Below are elastic constant C12, elastic constant C44 and density of 7 crystals of two elements, calculated with r2SCAN+rVV10 using VASP 6.6.1.

| crystal | C12 (GPa) | C44 (GPa) | density (g/cm³) |
|---|---|---|---|
| SnSe2 (CdI2 type) | 30.68 | 9.0 | 5.821 |
| CdSe (wurtzite) | 47.59 | 12.0 | 5.554 |
| InAs (zinc blende) | 47.82 | 37.6 | 5.590 |
| PtS2 (CdI2 type) | 64.28 | 25.0 | 7.679 |
| TaSi2 (P6_222) | 77.65 | 150.2 | 9.130 |
| BP (R3m) | 109.10 | 5.3 | 2.119 |
| NbB2 (P6/mmm) | 132.00 | 214.9 | 6.805 |

At the top of the range in density stands TaSi2 with 9.130 g/cm³. At the bottom stands BP with 2.119 g/cm³. On the whole, elastic constant C44 follows density: where the density is higher, the elastic constant C44 tends to be higher. SnSe2 and CdSe go against this: SnSe2 has the higher density of the two (5.821 g/cm³ against 5.554 g/cm³), yet its elastic constant C44 is lower, 9.0 GPa against 12.0 GPa.